# Computed density, Young's modulus, bulk modulus and Poisson's ratio of crystals that contain tellurium

Below are density, Young's modulus, bulk modulus and Poisson's ratio for 10 crystals that contain tellurium. Every value comes from PET-MAD-S 1.6 calculations done in UPET 0.3.1.

| crystal | structure | density (g/cm³) | Young's modulus (GPa) | bulk modulus (GPa) | Poisson's ratio |
|---|---|---|---|---|---|
| Ca2TeSe | P4/mmm | 4.04 | 74 | 44 | 0.217 |
| Ga2Cu2Te3S | C2 | 5.67 | 70 | 57 | 0.296 |
| Zn3SnTe4 | Pm-3m | 6.67 | 81 | 55 | 0.252 |
| Hg6Te5S | P-4m2 | 7.66 | 35 | 41 | 0.358 |
| Cd2Cu4Si2Te3Se5 | Cm | 5.48 | 46 | 51 | 0.348 |
| Pb4TeSe2S | C2/m | 7.89 | 58 | 47 | 0.294 |
| CdTe | P6_422 | 6.35 | 44 | 43 | 0.330 |
| HgTe | rock salt | 9.59 | 51 | 52 | 0.338 |
| ZnHg2TeS2 | Imm2 | 6.84 | 46 | 52 | 0.353 |
| K6HgTe4 | P6_3mc | 3.56 | 18 | 15 | 0.304 |

Sorting by Young's modulus roughly reverses the order by Poisson's ratio, with a higher Young's modulus usually meaning a lower Poisson's ratio. An exception is ZnHg2TeS2 against K6HgTe4. Its Young's modulus is higher (46 GPa against 18 GPa), yet its Poisson's ratio is higher (0.353 against 0.304). Mean Poisson's ratio: 0.338 for the 4 crystals that contain mercury, 0.289 for all others.

Caveat: calculations of this kind say nothing about whether each of these crystals can be made. Some exist only on paper.